### Calculated density and mean nearest-neighbour distance for crystals of space group R-3

The following table gives the density and mean nearest-neighbour distance of 18 crystals of space group R-3. The values are results of r2SCAN+D3(BJ) calculations carried out in the unnamed code. The column of mean atomic mass derives from the formula alone, not from the calculations.

| crystal | density (g/cm³) | mean atomic mass (u) | mean nearest-neighbour distance (Å) |
|---|---|---|---|
| GeSbTe3 | 5.9 | 115.4 | 2.656 |
| SiBiTe3 | 6.1 | 124.0 | 2.606 |
| MgSiSe3 | 4.6 | 57.9 | 2.488 |
| GaInS3 | 4.7 | 56.1 | 2.435 |
| NiPt2Se6 | 8.6 | 102.5 | 2.429 |
| ScSiSe3 | 4.3 | 62.0 | 2.366 |
| CdPSe3 | 5.1 | 76.1 | 2.315 |
| MgPSe3 | 4.1 | 58.4 | 2.300 |
| Lu2O3 | 9.3 | 79.6 | 2.169 |
| La2MgHfO6 | 7.4 | 57.7 | 2.126 |
| HfCdO3 | 8.6 | 67.8 | 2.076 |
| KNbO3 | 4.0 | 36.0 | 2.051 |
| HfZnF6 | 5.4 | 44.7 | 2.004 |
| Sc4Ti3O12 | 4.3 | 27.1 | 1.981 |
| GaInO3 | 7.0 | 46.5 | 1.978 |
| La2MgSiO6 | 6.5 | 42.6 | 1.957 |
| ScGa3O6 | 5.8 | 35.0 | 1.940 |
| Al3GaO6 | 4.5 | 24.7 | 1.853 |

The mean nearest-neighbour distance and the mean atomic mass broadly go together: crystals whose mean nearest-neighbour distance is larger mostly have a higher mean atomic mass. The tendency fails for MgSiSe3 relative to Lu2O3: the mean nearest-neighbour distance is larger for MgSiSe3 (2.488 Å, as against 2.169 Å), whereas the mean atomic mass is lower (57.9 u, as against 79.6 u). Of the crystals in the table, GeSbTe3 has the largest mean nearest-neighbour distance, at 2.656 Å, and Al3GaO6 the smallest, at 1.853 Å. With nearly equal mean nearest-neighbour distance, 2.435 Å for GaInS3 and 2.429 Å for NiPt2Se6, the two crystals differ clearly in mean atomic mass: 56.1 u against 102.5 u.